### Refractive indices at 589 nm with excitons of crystals of space group R-3m

For 11 crystals of space group R-3m, the table gives refractive indices at 589 nm with excitons as calculated with HSE06+BSE in VASP. The crystal structures were relaxed beforehand with another method, HSE06. The mean atomic mass needs no calculation of the crystal, since the formula fixes it.

```
crystal  refractive index at 589 nm, with excitons  mean atomic mass (u)
BaSnF6                                       1.581                 46.25
GaAgO2                                       2.514                 52.40
BaSiF6                                       1.520                 34.93
CuScO2                                       2.466                 35.12
MgCN2                                        1.938                 16.08
NaGaO2                                       1.949                 31.18
SrCaO2                                       2.030                 39.92
KGaO2                                        1.975                 35.20
ScAgO2                                       2.428                 46.21
AlCuO2                                       2.460                 30.63
BaGeF6                                       1.562                 40.49
```

Comparing the refractive index at 589 nm with excitons with the mean atomic mass row by row gives no clear pattern. Taking the 3 crystals that contain fluorine as one group, their mean refractive index at 589 nm with excitons is 1.554, against 2.220 for the rest. At the top of the range, GaAgO2 reaches a refractive index at 589 nm with excitons of 2.514. At the bottom stands BaSiF6 with 1.520.